**Computed density and effective hole mass in crystals of space group I-4m2**

I ran r2SCAN calculations in GPAW for 10 crystals of space group I-4m2. The table gives the resulting density and effective hole mass for each of them.

```
crystal,density (g/cm³),hole mass (mₑ)
Sc2AsPO8,4.036,2.992
ScNbSi2O8,4.279,2.429
Lu2H2C,6.148,0.530
Y2H2C,2.951,0.461
Al2AgAsSe2,4.521,0.401
Zn2CdS3,4.420,0.399
Al3As2P,3.275,0.298
Al2GaAs2P,3.811,0.252
Al2InSbAs2,4.551,0.180
AlGa2As2N,4.932,0.155
```

Of all entries, Lu2H2C has the highest density, at 6.148 g/cm³, and Y2H2C the lowest, at 2.951 g/cm³. The effective hole mass and density columns show no clear relation to each other. A mean density of 3.707 g/cm³ holds for the 3 crystals that contain phosphorus, and one of 4.543 g/cm³ for all others.